In the following table I have gathered the substitution energy and distance to the site's neighbours of 12 point defects in crystals that contain titanium, which were obtained from MACE-MPA-0 calculations carried out in MACE 0.3.16.

```
crystal      crystal structure                      defect  substitution energy (eV)  mean distance to neighbours (Å)
HfTi3O8                     Cm   N-doped, cell of 36 atoms                      4.28                             1.97
MgTiB2O6                   R-3  Sb-doped, cell of 40 atoms                      5.20                             2.04
Hf3TiN4                   Pmmm  Nb-doped, cell of 32 atoms                      1.46                             2.28
Ti6CN5                    C2/m   P-doped, cell of 24 atoms                      2.96                             2.29
Sr3Ti2O7                I4/mmm   S-doped, cell of 48 atoms                      3.81                             2.33
Zr2HfTiN2                 Amm2   S-doped, cell of 24 atoms                      1.24                             2.42
Ti5Se4                    I4/m  Zr-doped, cell of 27 atoms                     −0.01                             2.77
TiAs                  P6_3/mmc  Sn-doped, cell of 32 atoms                      1.32                             2.78
Ti2Al2RhRu3             P4/mmm  Mn-doped, cell of 32 atoms                      1.11                             2.82
TiAu2                   I4/mmm  Hf-doped, cell of 27 atoms                     −0.37                             2.87
Ba2HfTiO6                Fm-3m   K-doped, cell of 40 atoms                      3.27                             2.93
Ti                      P6/mmm  Ag-doped, cell of 36 atoms                      0.59                             2.98
```

Of all the crystals in the table, Sb-doped MgTiB2O6 has the highest substitution energy at 5.20 eV, while Hf-doped TiAu2 has the lowest substitution energy at −0.37 eV. Crystals with a higher substitution energy tend to have a smaller distance to the site's neighbours, although this is a general tendency and not a strict rule. When K-doped Ba2HfTiO6 and S-doped Zr2HfTiN2 are compared, the tendency is reversed: K-doped Ba2HfTiO6 has the higher substitution energy, 3.27 eV against 1.24 eV, yet its distance to the site's neighbours is larger, 2.93 Å against 2.42 Å. A mean substitution energy of 4.14 eV is found for the 4 crystals that contain oxygen, against 1.04 eV for all the others.